Calculations with optB88-vdW in CP2K 2026.2 yield the minimum direct gap and electron affinity for 18 films that contain oxygen. These values make up the table. The crystal structures had been relaxed beforehand with a different method, PBEsol.

| crystal | crystal structure | film | minimum direct gap (eV) | electron affinity (eV) |
|---|---|---|---|---|
| Rh2O3(0001) | R-3c | 9.2 Å | 0.499 | 4.8 |
| MgCd3O4(010) | Amm2 | 13.0 Å | 0.547 | 5.2 |
| HfTeO(11-20) | P3m1 | 5.3 Å | 1.255 | 4.3 |
| AlInO3(10-10) | P6_3/mmc | 11.3 Å | 1.448 | 4.6 |
| TaAlSeO3(001) | – | 10 Å, Se at the surface | 1.492 | 5.0 |
| Bi2O3(001) | P-42_1c | 11.1 Å | 1.929 | 5.0 |
| TiGeO4(001) | P2_1/c | 9.8 Å | 2.000 | 5.0 |
| Al2O3(010) | Pbcn | 7.2 Å | 2.440 | 4.3 |
| Li2SnO3(100) | Cmc2_1 | 15.1 Å | 2.482 | 4.0 |
| LaYO3(11-20) | P3m1 | 5.7 Å | 2.661 | 1.7 |
| ScInO3(001) | C2/m | 6.6 Å | 2.903 | 4.2 |
| TaAlO4(001) | – | 10 Å, O at the surface | 3.080 | 4.0 |
| LiNbO3(11-20) | R3c | 10.3 Å | 3.164 | 4.1 |
| HfO2(100) | – | 7 Å, O at the surface | 3.804 | 2.3 |
| NbGaO4(001) | C2/m | 6.3 Å | 3.849 | 3.5 |
| ZrTiO4(100) | Pmn2_1 | 7.8 Å | 3.882 | 3.7 |
| HfTiO4(010) | P2_1/m | 3.8 Å | 4.127 | 3.7 |
| Al2Si2O7(001) | C2/c | 8.8 Å | 4.891 | 2.3 |

The minimum direct gap and the electron affinity broadly run in opposite directions. ZrTiO4(100) and LaYO3(11-20) form an exception. The minimum direct gap of ZrTiO4(100) (3.882 eV) is larger than that of LaYO3(11-20) (2.661 eV). Even so, the electron affinity of ZrTiO4(100) (3.7 eV) is larger than that of LaYO3(11-20) (1.7 eV). The comparison of TiGeO4(001) and HfTeO(11-20) likewise runs against the tendency. TiGeO4(001) has a minimum direct gap of 2.000 eV, which is larger than the 1.255 eV of HfTeO(11-20). Its electron affinity of 5.0 eV is nevertheless larger than the 4.3 eV of HfTeO(11-20). The electron affinity is largest for MgCd3O4(010) (5.2 eV). It is smallest for LaYO3(11-20) (1.7 eV).